**Calculated density of states near the Fermi level and Fermi velocity of crystals of space group R-3m**

For 8 crystals of space group R-3m, the density of states near the Fermi level and Fermi velocity were calculated with optB88-vdW. The calculations were performed with CP2K, and the results are collected in the table. The crystal structures were relaxed beforehand with PBEsol. The mean atomic mass is given for reference and is derived from the chemical formula alone.

| crystal | mean atomic mass (u) | DOS within 0.2 eV of the Fermi level (states/eV per atom) | mean Fermi velocity (×10⁵ m/s) |
|---|---|---|---|
| CdAu | 155 | 0.30 | 12.178 |
| AgInTe2 | 119 | 0.54 | 6.216 |
| AuPt | 196 | 0.58 | 6.382 |
| AlW3 | 145 | 0.66 | 4.695 |
| AlRe3 | 146 | 0.72 | 4.789 |
| Nb3Al | 76 | 0.80 | 4.621 |
| AlMo3 | 79 | 0.83 | 4.400 |
| Ta3Al | 142 | 0.84 | 4.420 |

The densities of states near the Fermi level and Fermi velocities in the table are broadly anticorrelated: crystals with a higher density of states near the Fermi level mostly show a lower Fermi velocity. One deviation from the trend is found when AuPt is compared with AgInTe2: with a higher density of states near the Fermi level (0.58 states/eV per atom against 0.54 states/eV per atom), AuPt nevertheless has a Fermi velocity that is higher (6.382 ×10⁵ m/s against 6.216 ×10⁵ m/s).